# Worked example: volume per atom and density of crystals of the Cu3Au type

We start from a table of 11 crystals of the Cu3Au type. The columns give the volume per atom and density, which were obtained from PBE+D3 calculations run in CP2K 2026.2. One column is different: the mean atomic mass is simply taken from the formula of each crystal.

```
crystal  mean atomic mass (u)  volume per atom (Å³)  density (g/cm³)
AgAs3                    83.2                  18.9             7.31
LaSn3                   123.8                  27.8             7.40
LaIn3                   120.8                  26.8             7.48
AlCu3                    54.4                  12.0             7.53
AgSn3                   116.0                  25.4             7.58
AgSb3                   118.3                  25.4             7.73
CaBi3                   166.8                  30.7             9.01
LuIn3                   129.9                  23.9             9.03
LaBi3                   191.5                  31.3            10.17
LaPb3                   190.1                  30.0            10.52
AgPb3                   182.4                  28.3            10.71
```

- There is a clear tendency here: where the mean atomic mass is higher, the volume per atom is usually larger too.
- An exception appears with LuIn3 and LaIn3. Although LuIn3 has the higher mean atomic mass (129.9 u against 120.8 u), its volume per atom of 23.9 Å³ is smaller than the 26.8 Å³ of LaIn3.
- Reading down the volume per atom column, LaBi3 has the largest value at 31.3 Å³, and AlCu3 has the smallest at 12.0 Å³.